The table gives density and volume per atom for 11 elemental crystals, calculated with PBE in the unnamed plane-wave code.

| crystal | density (g/cm³) | volume per atom (Å³) |
|---|---|---|
| F (I4_1/amd) | 2.8 | 11.3 |
| Ag (Pm-3n) | 9.7 | 18.4 |
| B (P3_112) | 2.3 | 7.9 |
| Br (diamond) | 3.1 | 42.9 |
| C (R32) | 3.1 | 6.4 |
| Si (P-4c2) | 2.5 | 18.6 |
| N (Cmce) | 0.8 | 29.5 |
| Na (Cmcm) | 1.0 | 37.0 |
| Pb (P-1) | 10.7 | 32.2 |
| Pt (I4_1/amd) | 18.9 | 17.2 |
| P (P4_122) | 2.1 | 24.0 |

- Across these crystals, density and volume per atom appear unrelated.
- Density is the mean atomic mass divided by the volume per atom. With mass in u and volume in Å³, multiplying by 1.6605 gives g/cm³.
- The density is highest for Pt and lowest for N.